**Overview of density and volume per atom in crystals that contain sulfur**

The values below are density and volume per atom of 11 crystals that contain sulfur, computed with LDA as implemented in VASP. Unlike the other columns, the mean atomic mass comes directly from the formula, not from the calculations.

```
crystal    structure  density (g/cm³)  mean atomic mass (u)  volume per atom (Å³)
PbS             Cmcm             8.18                   120                 24.30
GeS             Pnma             4.58                    52                 18.97
TaS2        P6_3/mmc             7.59                    82                 17.88
TlS        CsCl type             9.36                   118                 20.97
PbS          WC type             7.94                   120                 25.01
CuS      zinc blende             4.86                    48                 16.34
TiSeS           P3m1             4.71                    53                 18.66
NaLaS2          R-3m             3.93                    57                 23.86
CdS        NiAs type             6.15                    72                 19.51
BeS      zinc blende             2.47                    21                 13.82
LaPd3S4        Pm-3n             6.69                    73                 18.19
```

Of all entries, TlS has the highest density, 9.36 g/cm³, and BeS the lowest, 2.47 g/cm³. Most crystals with a higher density also show a higher mean atomic mass, although the pattern is not strict. CuS has a higher density than NaLaS2 (4.86 g/cm³ against 3.93 g/cm³), yet its mean atomic mass is lower: 48 u against 57 u. Density is mean atomic mass divided by volume per atom. For NaLaS2 the volume per atom is 23.86 Å³, for CuS it is 16.34 Å³. This larger volume more than offsets the heavier atoms of NaLaS2, which makes NaLaS2 the less dense crystal.